For 16 crystals that contain tantalum, the mean nearest-neighbour distance and Young's modulus were calculated with PET-OMAD-S using UPET, and the results are collected in the following table.

| crystal | mean nearest-neighbour distance (Å) | Young's modulus (GPa) |
|---|---|---|
| TaNb3 (Fm-3m) | 2.84 | 59.8 |
| LiTa2AgTe6 (C2/m) | 2.78 | 65.3 |
| Ta2MoS8 (Cmmm) | 2.32 | 81.1 |
| TaNb3Bi4 (Pmm2) | 2.85 | 113.0 |
| TaNbBi2 (Cm) | 2.84 | 114.3 |
| TiTa2WSi4 (Pmm2) | 2.61 | 147.5 |
| TaNb3Sb4 (Pmm2) | 2.77 | 164.9 |
| TaNbGa6 (C2/m) | 2.67 | 166.7 |
| TiTaSiGe (Pmm2) | 2.61 | 174.5 |
| HfTaN (P4/nmm) | 2.21 | 189.1 |
| TaNb2MoC2 (P3m1) | 2.15 | 217.7 |
| TaNbC (P3m1) | 2.18 | 234.2 |
| TaP (WC type) | 2.52 | 284.2 |
| TaNbC2 (Ama2) | 2.25 | 310.5 |
| Ta5VC6 (P-3m1) | 2.19 | 416.8 |
| TaMoC2 (Pmm2) | 2.20 | 424.4 |

In general, the Young's modulus is lower where the mean nearest-neighbour distance is larger, with some exceptions. Not every pair follows this rule. With 2.77 Å against 2.32 Å, TaNb3Sb4 has a larger mean nearest-neighbour distance than Ta2MoS8, but its Young's modulus is higher: 164.9 GPa compared with 81.1 GPa.